For 13 crystals that contain silicon, the density, formation energy and mean nearest-neighbour distance listed in the table are results of calculations carried out with UPET at the PET-OMat-S level. Unlike the other entries, the mean atomic mass is taken from the formula rather than from the calculations.

```json
[
  {"crystal": "Zr2Ti2Si5Ge3", "structure": "C2", "density (g/cm³)": 5.4, "formation energy (eV/atom)": -0.4838, "mean atomic mass (u)": 53.0, "mean nearest-neighbour distance (Å)": 2.634},
  {"crystal": "VNiIr2Si4", "structure": "P4/mmm", "density (g/cm³)": 9.9, "formation energy (eV/atom)": -0.3497, "mean atomic mass (u)": 75.8, "mean nearest-neighbour distance (Å)": 2.521},
  {"crystal": "Co2Pt2SiSn3", "structure": "Pm", "density (g/cm³)": 10.4, "formation energy (eV/atom)": -0.3342, "mean atomic mass (u)": 111.5, "mean nearest-neighbour distance (Å)": 2.516},
  {"crystal": "Ta2PtWSi4", "structure": "Pm", "density (g/cm³)": 11.7, "formation energy (eV/atom)": -0.2244, "mean atomic mass (u)": 106.6, "mean nearest-neighbour distance (Å)": 2.506},
  {"crystal": "TiCo6Si3Pb3", "structure": "P3m1", "density (g/cm³)": 9.6, "formation energy (eV/atom)": 0.0633, "mean atomic mass (u)": 85.2, "mean nearest-neighbour distance (Å)": 2.480},
  {"crystal": "PdSi", "structure": "Pmmn", "density (g/cm³)": 7.7, "formation energy (eV/atom)": -0.4912, "mean atomic mass (u)": 67.3, "mean nearest-neighbour distance (Å)": 2.477},
  {"crystal": "Nb3Co2NiSi3", "structure": "P3m1", "density (g/cm³)": 6.5, "formation energy (eV/atom)": -0.3136, "mean atomic mass (u)": 59.9, "mean nearest-neighbour distance (Å)": 2.389},
  {"crystal": "CoRuSi2", "structure": "P4mm", "density (g/cm³)": 7.2, "formation energy (eV/atom)": -0.4344, "mean atomic mass (u)": 54.0, "mean nearest-neighbour distance (Å)": 2.341},
  {"crystal": "CoNi3Si3Ge", "structure": "Pm", "density (g/cm³)": 6.6, "formation energy (eV/atom)": -0.4331, "mean atomic mass (u)": 49.0, "mean nearest-neighbour distance (Å)": 2.299},
  {"crystal": "Si7Ge4C3", "structure": "R3m", "density (g/cm³)": 3.8, "formation energy (eV/atom)": 0.3164, "mean atomic mass (u)": 37.4, "mean nearest-neighbour distance (Å)": 2.109},
  {"crystal": "Si3Sn2C5", "structure": "Cm", "density (g/cm³)": 5.0, "formation energy (eV/atom)": 0.2302, "mean atomic mass (u)": 38.2, "mean nearest-neighbour distance (Å)": 1.951},
  {"crystal": "Si5GeC2", "structure": "Cm", "density (g/cm³)": 3.2, "formation energy (eV/atom)": 0.4097, "mean atomic mass (u)": 29.6, "mean nearest-neighbour distance (Å)": 1.923},
  {"crystal": "Mg3SiGe2N6", "structure": "P31m", "density (g/cm³)": 3.8, "formation energy (eV/atom)": -0.5768, "mean atomic mass (u)": 27.5, "mean nearest-neighbour distance (Å)": 1.834}
]
```

Across the table, the mean nearest-neighbour distance and the formation energy appear largely unrelated.